### On the volume per atom, Fermi velocity and band gap of crystals that contain hafnium

Calculations with PBEsol in ABINIT provide the volume per atom, Fermi velocity and band gap of the 8 crystals that contain hafnium gathered in the table below.

<table>
<tr><th>crystal</th><th>structure</th><th>volume per atom (Å³)</th><th>mean Fermi velocity (×10⁵ m/s)</th><th>band gap (eV)</th></tr>
<tr><td>HfWN2</td><td>P-6m2</td><td>10.78</td><td>2.76</td><td>0.00</td></tr>
<tr><td>ScHf2Nb</td><td>Pmm2</td><td>20.78</td><td>2.92</td><td>0.00</td></tr>
<tr><td>HfWSi</td><td>P3m1</td><td>17.41</td><td>3.54</td><td>0.00</td></tr>
<tr><td>Zr3Hf</td><td>Cu3Au type</td><td>22.10</td><td>4.61</td><td>0.00</td></tr>
<tr><td>HfTiN2</td><td>P-6m2</td><td>10.38</td><td>5.12</td><td>0.00</td></tr>
<tr><td>HfPd</td><td>CsCl type</td><td>17.75</td><td>5.71</td><td>0.00</td></tr>
<tr><td>HfB</td><td>rock salt</td><td>13.77</td><td>6.91</td><td>0.00</td></tr>
<tr><td>HfN</td><td>rock salt</td><td>11.37</td><td>11.02</td><td>0.00</td></tr>
</table>

Of the crystals listed, Zr3Hf has the largest volume per atom, 22.10 Å³, and HfTiN2 the smallest, at 10.38 Å³. The Fermi velocity and the volume per atom of these crystals do not appear to be related in any clear way. Among the 3 crystals that contain nitrogen, the volume per atom is 10.84 Å³ on average, while the remaining crystals give a mean of 18.36 Å³.